## Debye temperatures for crystals of space group P3m1

For 10 crystals of space group P3m1, the Debye temperatures were calculated with PET-OMAD-S in UPET 0.3.1. The values are given below. The mean atomic mass requires no calculation beyond the formula.

| crystal | elastic Debye temperature (K) | mean atomic mass (u) |
|---|---|---|
| YScAlN3 | 716.12 | 33.8 |
| MgSnN2 | 472.35 | 42.8 |
| TaNb3Si2C6 | 471.55 | 49.0 |
| AlAgS2 | 302.84 | 49.7 |
| Al2SbP | 336.92 | 51.7 |
| TiGeSnC | 283.99 | 62.8 |
| Ga2InAs2N | 243.59 | 69.7 |
| Al3Ga3Sb5P | 264.65 | 77.5 |
| Ta2VMoC2 | 421.71 | 88.8 |
| Zn3HgTe4 | 183.65 | 113.4 |

Crystals with a higher Debye temperature mostly have a lower mean atomic mass. Ta2VMoC2 and TiGeSnC run against this. Ta2VMoC2 has the higher Debye temperature (421.71 K against 283.99 K), but its mean atomic mass, 88.8 u, is higher than the 62.8 u of TiGeSnC. The Debye temperature ranges from 183.65 K for Zn3HgTe4 to 716.12 K for YScAlN3.